The table lists the band gap, density and volume per atom of 11 crystals that contain gallium, calculated with LDA in CP2K 2026.2. No calculation is needed for the mean atomic mass, which is determined by the formula.

| crystal | structure | band gap (eV) | density (g/cm³) | volume per atom (Å³) | mean atomic mass (u) |
|---|---|---|---|---|---|
| AlGaIn2AsP3 | Amm2 | 0.679 | 4.49 | 22.85 | 61.8 |
| GaInSbP | C2/m | 0.000 | 6.66 | 21.02 | 84.3 |
| Al5GaP6 | Pmm2 | 1.435 | 2.71 | 19.96 | 32.5 |
| Al2GaInO6 | P-6m2 | 2.020 | 5.18 | 10.72 | 33.5 |
| Ga4Se3S | Cm | 0.904 | 4.96 | 22.92 | 68.5 |
| Al3GaTe4 | I422 | 0.000 | 5.19 | 26.45 | 82.6 |
| AlGa2Sb2As | P3m1 | 0.000 | 5.14 | 26.12 | 80.8 |
| GaTlTeSe | P-6m2 | 0.000 | 6.77 | 29.48 | 120.2 |
| Al3GaInP5 | R3m | 1.001 | 3.34 | 20.88 | 42.0 |
| Al6GaBP8 | P1 | 1.232 | 2.72 | 18.73 | 30.6 |
| Ga2GeSb2Te7 | P3m1 | 0.000 | 6.68 | 27.94 | 112.4 |

Among the 3 crystals that contain tellurium, the band gap averages 0.000 eV. Among the remaining crystals it averages 0.909 eV. On the whole, the band gap tends to be smaller where the mean atomic mass is higher. The tendency does not hold for Al2GaInO6 and Al6GaBP8. Although Al2GaInO6 has a higher mean atomic mass (33.5 u, against 30.6 u for Al6GaBP8), its band gap of 2.020 eV is larger than the 1.232 eV of Al6GaBP8.